Crystals that contain gold: calculated volume per atom, Young's modulus and elastic constant C12

For 13 crystals that contain gold, the volume per atom, Young's modulus and elastic constant C12 given below were computed with UPET 0.3.1 at the PET-OMat-S level.

| crystal | structure | volume per atom (Å³) | Young's modulus (GPa) | C12 (GPa) |
|---|---|---|---|---|
| CoAuSn2 | P3m1 | 20.09 | 84.81 | 69.3 |
| LuScGaAu | F-43m | 20.84 | 75.59 | 71.8 |
| Zn2AlAuTe4 | I-42m | 30.20 | 50.84 | 36.8 |
| Ni2AuPtSi2 | P3m1 | 14.24 | 116.07 | 125.9 |
| VAu7 | Fm-3m | 17.74 | 46.85 | 125.0 |
| Ni6AuHg | P-6m2 | 12.87 | 120.50 | 146.4 |
| YMgAuSn | F-43m | 22.92 | 40.75 | 58.5 |
| AlFeAu2O4 | R-3m | 11.66 | 194.45 | 66.0 |
| In8Co2AgAu | P422 | 20.83 | 42.93 | 67.2 |
| Y2MgAu2Sn | P3m1 | 23.91 | 58.81 | 77.3 |
| YAuSe2 | P3m1 | 28.01 | 26.97 | 42.6 |
| La2CuAu | P4/mmm | 25.88 | 54.24 | 40.5 |
| Au2Bi | cubic Laves | 21.97 | 74.22 | 88.1 |

A higher Young's modulus is, for the most part, accompanied by a smaller volume per atom. This tendency is not without exceptions. Although Y2MgAu2Sn has the higher Young's modulus (58.81 GPa against 42.93 GPa for In8Co2AgAu), its volume per atom of 23.91 Å³ is larger than that of In8Co2AgAu, 20.83 Å³. Likewise, Au2Bi does not follow the trend when compared with VAu7: its Young's modulus is higher (74.22 GPa against 46.85 GPa), whereas its volume per atom, at 21.97 Å³, is larger than the 17.74 Å³ of VAu7. The volume per atom ranges from 11.66 Å³ for AlFeAu2O4 to 30.20 Å³ for Zn2AlAuTe4. The mean volume per atom is 24.95 Å³ for the 3 crystals that contain yttrium and 19.63 Å³ for all others.